Below are 11 single layers. For each one the table gives the mean nearest-neighbour distance, electron affinity, maximum atomic spin moment and ionisation energy, as calculated with r2SCAN in the unnamed code.

\begin{tabular}{lrrrr}
\hline
crystal & mean nearest-neighbour distance (Å) & electron affinity (eV) & max. spin moment of an atom (μB) & ionisation energy (eV) \\
\hline
MgMnBr4 & 2.684 & 3.683 & 4.52 & 6.636 \\
MnBr2 & 2.695 & 3.870 & 4.52 & 6.536 \\
MnZnCl4 & 2.482 & 3.914 & 4.44 & 6.862 \\
MgTiP2S6 & 2.154 & 4.158 & 1.36 & 4.798 \\
CrBrO & 2.143 & 4.623 & 2.45 & 6.034 \\
Cr2BrClO2 & 2.118 & 4.711 & 2.45 & 6.243 \\
MnPS3 & 2.150 & 4.827 & 4.40 & 5.758 \\
CrOF & 1.951 & 4.931 & 2.43 & 6.986 \\
TiCl3 & 2.424 & 5.139 & 0.81 & 5.756 \\
VClO & 2.100 & 5.565 & 1.53 & 5.803 \\
MnSb2F12 & 1.910 & 5.636 & 4.26 & 8.509 \\
\hline
\end{tabular}

The largest electron affinity in the table belongs to MnSb2F12 (5.636 eV). The smallest electron affinity belongs to MgMnBr4 (3.683 eV). A larger mean nearest-neighbour distance mostly comes with a smaller electron affinity in this table, though not in every case. Exceptions exist. Take TiCl3: its mean nearest-neighbour distance, 2.424 Å, is larger than that of CrBrO, 2.143 Å. Yet its electron affinity, 5.139 eV, is larger than that of CrBrO, 4.623 eV.